Calculations with PBE0@PBE in GPAW 26.7.0 gave the ionisation energy, electron affinity and minimum direct gap of 9 films that contain cadmium, which the table reports. Structural relaxation was done in advance, with PBEsol.

| crystal | crystal structure | film | ionisation energy (eV) | electron affinity (eV) | minimum direct gap (eV) |
|---|---|---|---|---|---|
| ZnCdSeS(11-20) | R3m | 6.1 Å | 6.841 | 3.31 | 3.533 |
| Cd4Se3S(10-10) | – | 15 Å, S at the surface | 6.738 | 4.17 | 2.569 |
| MgCdTe2(110) | I-42d | 9.1 Å | 6.429 | 3.01 | 3.423 |
| ZnCdSe2(010) | Cm | 8.3 Å | 6.787 | 3.44 | 3.344 |
| Be2CdHgS4(11-20) | P3m1 | 5.6 Å | 7.009 | 3.25 | 3.760 |
| La2CdSnO6(001) | P2_1/c | 6.0 Å | 6.941 | 2.70 | 4.245 |
| ZnCd3HgTe5(010) | Cm | 4.5 Å | 6.091 | 2.81 | 3.279 |
| RbYCdAs2(010) | Cmc2_1 | 7.5 Å | 4.090 | 2.37 | 1.718 |
| CdF2(110) | fluorite | 21.0 Å | 9.442 | 3.68 | 5.989 |

Crystals with a larger minimum direct gap tend to have a higher ionisation energy. MgCdTe2(110) and Cd4Se3S(10-10) depart from this tendency. The minimum direct gap of MgCdTe2(110) is larger (3.423 eV against 2.569 eV), but its ionisation energy is lower (6.429 eV against 6.738 eV). Of all entries, CdF2(110) has the largest minimum direct gap (5.989 eV) and RbYCdAs2(010) the smallest minimum direct gap (1.718 eV).